**Results for crystals of three elements, minimum direct gap, effective electron mass and effective hole mass**

Here are calculated values for 16 crystals of three elements, covering minimum direct gap, effective electron mass and effective hole mass, obtained with LDA (VWN) using FLEUR MaX-R8.1. Before these calculations, all structures had been relaxed with r2SCAN. The mean atomic mass in the table is not a calculated result but follows directly from the formula.

```
crystal	structure	minimum direct gap (eV)	electron mass (mₑ)	hole mass (mₑ)	mean atomic mass (u)
Sc4InN5	R-3m	1.29	0.370	0.386	36.47
NaCoO2	R-3m	0.82	1.061	3.669	28.48
Sc2GaN3	I4/mmm	0.39	0.238	0.343	33.61
CaMg2Bi2	P-3m1	0.44	0.034	0.080	101.33
B3Sb2As	P3m1	0.99	0.311	0.217	58.48
CsPbBr3	cubic perovskite	1.53	0.202	0.152	115.96
ZrSiC2	P6_3mc	0.85	0.479	0.723	35.83
Si3SnO8	C2/m	3.40	0.389	1.321	27.58
Sc3In2N5	Immm	0.98	0.299	0.543	43.45
CsPbI3	cubic perovskite	1.31	0.163	0.135	144.16
Ca3SeO2	P-3m1	1.56	0.479	0.523	38.53
GaBP2	P3m1	1.02	0.319	0.314	35.62
Ca3ZnO4	R-3m	3.22	0.450	0.898	31.20
ScInN2	P4/nmm	0.52	0.297	0.492	46.95
ZrPtGe	half-Heusler	1.73	1.119	0.374	119.64
Hf2TiO6	P-3m1	1.89	1.833	0.683	55.65
```

As a rough rule in this table, the effective hole mass is larger for crystals whose effective electron mass is larger, although not every pair follows it. This does not hold for ZrPtGe and Si3SnO8: the effective electron mass of ZrPtGe is larger (1.119 mₑ compared with 0.389 mₑ), but its effective hole mass is smaller, 0.374 mₑ against 1.321 mₑ. Of all the entries, NaCoO2 shows the largest effective hole mass (3.669 mₑ) and CaMg2Bi2 the smallest (0.080 mₑ).